For 11 crystals of two elements, we calculated the density and volume per atom with PBE, using VASP 6.6.1, and the results are collected in the table below.

```
crystal    structure  density (g/cm³)  volume per atom (Å³)
BBi        rock salt             9.94                 18.36
Si3Br     Cu3Au type             3.62                 18.84
Mg3B2         I4/mmm             1.74                 18.08
MnS      zinc blende             4.64                 15.57
GaP2          I4/mcm             4.38                 16.66
WS3            Im-3m             7.46                 15.59
SiP5          P4/mmm             2.71                 18.65
Bi4Te          P-43m             7.91                 40.47
Mo3Si         I4/mmm             8.80                 14.90
GaB            Fd-3m             5.23                 12.79
RbIr3          Im-3m            13.87                 19.82
```

Sorting the crystals by volume per atom brings no visible order to their density. Density is the mean atomic mass divided by the volume per atom. With the mass in u and the volume in Å³, multiplying the quotient by 1.6605 gives the density in g/cm³. Calculations with PBE generally yield slightly larger volumes than measurement, and correspondingly slightly lower densities.